## Films that contain lanthanum: electron affinity, band gap and ionisation energy

This table contains calculated values of electron affinity, band gap and ionisation energy for 9 films that contain lanthanum. The calculations used HSE06@PBE and were carried out in GPAW. Structures used in these calculations had been relaxed with PBEsol.

```
crystal,crystal structure,film,electron affinity (eV),band gap (eV),ionisation energy (eV)
La2O3(0001),P-3m1,18.1 Å,0.92,5.7,6.57
La2SO2(11-20),P-3m1,6.0 Å,1.30,3.4,4.68
LiLa2TaO6(010),P2_1/c,8.6 Å,1.55,5.0,6.56
LaNbO4(001),I4_1/a,5.7 Å,1.69,6.2,7.94
LaYS3(11-20),P3m1,9.0 Å,2.09,3.4,5.45
LaAlH6(11-20),R-3m,6.4 Å,2.44,3.5,5.89
LaAgSO(100),P4/nmm,8.1 Å,2.45,2.3,4.73
NaLaCd4P4(100),P2/m,7.0 Å,2.91,1.7,4.60
LaNbSi2O8(100),I-4m2,6.9 Å,3.82,4.5,8.36
```

In general, where the band gap is larger, the ionisation energy is higher too. Compare La2O3(0001) (band gap 5.7 eV, ionisation energy 6.57 eV) with LaNbSi2O8(100) (band gap 4.5 eV, ionisation energy 8.36 eV). Here the crystal with the larger band gap has the lower ionisation energy. Averaged over the 6 crystals that contain oxygen, the band gap is 4.5 eV. Averaged over the rest, it is 2.9 eV.